Calculations with LDA in CP2K 2026.2 provided the net spin moments per atom for the 11 crystals that contain aluminium in the following table. The crystal structures were relaxed with PBEsol before these calculations. The column of mean atomic mass derives from the chemical formula rather than from the calculations.

| crystal | mean atomic mass (u) | net moment per atom (μB) |
|---|---|---|
| La3TiAl2O9 (P4/mmm) | 44.17 | 0.000 |
| AlFeCo2 (P4/mmm) | 50.17 | 1.227 |
| Al2Ni9Ge (P4/mmm) | 54.57 | 0.099 |
| La3Al2FeO9 (P4/mmm) | 44.70 | 0.167 |
| TiAl (WC type) | 37.42 | 0.000 |
| AlFeCo2 (Cmmm) | 50.17 | 1.248 |
| CrAl2FeGe2 (P-4m2) | 51.18 | 0.000 |
| AlNi2O4 (spinel) | 29.77 | 0.429 |
| AlFe3B (Pm-3m) | 41.07 | 0.834 |
| MnAl3N (P4/mmm) | 29.98 | 0.577 |
| AlFeCo2 (Cmcm) | 50.17 | 1.240 |

Between net spin moment per atom and mean atomic mass, the table shows no evident trend. Split by whether they contain cobalt, the crystals give mean values of net spin moment per atom of 1.238 μB for the 3 that do and 0.263 μB for those that do not.